For 9 crystals that contain antimony, the table gives the density and band gap, as calculated with revPBE in VASP.

| crystal | structure | density (g/cm³) | band gap (eV) |
|---|---|---|---|
| AlGaSbAs | P3m1 | 4.42 | 0.000 |
| SnPbBiSb | R3m | 7.61 | 0.000 |
| Ni3Sb | Fm-3m | 9.30 | 0.000 |
| Al2SbP | R3m | 3.34 | 0.349 |
| Al2SbAs | P-4m2 | 3.82 | 0.716 |
| TaSbO5 | Amm2 | 6.34 | 0.919 |
| BaNbSbO6 | P312 | 4.95 | 2.413 |
| BaSb2O6 | P-31m | 5.24 | 2.828 |
| Sr3LiSbO6 | R-3c | 4.93 | 3.082 |

The 4 crystals that contain oxygen have a mean band gap of 2.310 eV, the others one of 0.213 eV. The density does not follow the band gap in any clear way. These calculations do not show whether all of these crystals can be made. Some of them exist only on paper.